### Table of change in volume per atom and distance to the site's neighbours for point defects in crystals that contain sulfur

Each of the 20 point defects in crystals that contain sulfur in the table has its change in volume per atom and distance to the site's neighbours from a calculation with rev-vdW-DF2, run in VASP 6.6.1.

```
crystal	crystal structure	defect	change in volume (%)	mean distance to neighbours (Å)
GaBS2	P-6m2	25% C, −1.2% biaxial strain in the (0001) plane	-0.8	1.56
GaS	R-3m	7.14% C	-2.4	2.01
PtSnS4	P3m1	P-doped, cell of 24 atoms	-1.5	2.37
Mo4Se3S5	P3m1	8.33% Fe	-0.7	2.38
Mo4Se5S3	P3m1	V-doped, cell of 36 atoms	-0.7	2.43
NbWTe2S2	P-6m2	25% P	-1.3	2.45
ZnCdHgS3	C2	Li-doped, cell of 24 atoms	-0.7	2.50
NbW3SeS7	P3m1	Cl-doped, cell of 36 atoms	0.1	2.52
In2SeS	P-6m2	25% P	-1.2	2.53
ReMo3S8	Pmm2	6.25% As	0.6	2.56
TaWTeS3	P3m1	8.33% Cl	0.2	2.58
Ga4TeSe2S	P3m1	Sb-doped, cell of 32 atoms	1.5	2.61
Hf3Te3Se2S	P3m1	8.33% Cl	-0.6	2.64
W4TeSe6S	P3m1	Br-doped, cell of 48 atoms	-0.5	2.65
WMoTe3S	P3m1	Br-doped, cell of 24 atoms	2.1	2.67
Mo2TeSe2S	P3m1	25% Br	1.4	2.71
SnSeS	P3m1	16.7% As	-0.3	2.75
Hf2TeSeS2	Pm	In-doped, cell of 24 atoms	1.7	2.81
Sn4SeS3	Imm2	Bi-doped, cell of 24 atoms	0.1	2.84
WMoSe2S2	P3m1	25% Sb	1.7	2.89
```

The change in volume per atom and the distance to the site's neighbours tend to rise together: a larger change in volume per atom usually comes with a larger distance to the site's neighbours. Sb-doped Ga4TeSe2S and SnSeS with 16.7% As go against the tendency. With 1.5 % against -0.3 %, the change in volume per atom of Sb-doped Ga4TeSe2S is larger, while its distance to the site's neighbours, 2.61 Å, is smaller than that of SnSeS with 16.7% As, 2.75 Å. For the distance to the site's neighbours, the mean is 2.06 Å over the 3 crystals that contain gallium and 2.60 Å over all others.